## Table of band gaps for crystals of space group P1 that contain nitrogen

The table lists the band gaps of 8 crystals of space group P1 that contain nitrogen, calculated with PBEsol in GPAW. The structures used here are those obtained by relaxation with PBE. Unlike the other columns, the mean atomic mass requires no calculation, only the formula.

```
crystal       mean atomic mass (u)  band gap (eV)
TiSi2GeN4O2                     26          2.554
ZrSi4GeN8                       28          2.274
ScAl2Ga2N5                      31          1.840
Zn4Si2GeSnN8                    39          1.861
Al3GaIn2P2N4                    42          1.331
Mg4Hf2SiSnN8                    45          2.260
In5AsP3N                        76          0.000
Ta3Nb3P2N4                      78          0.000
```

Crystals that contain phosphorus, 3 in number, show a mean band gap of 0.444 eV, while the others show 2.158 eV. The band gap and the mean atomic mass broadly move in opposite directions across the table. Mg4Hf2SiSnN8 and ScAl2Ga2N5 depart from this. Mg4Hf2SiSnN8 has the larger band gap (2.260 eV against 1.840 eV), yet its mean atomic mass is higher (45 u against 31 u).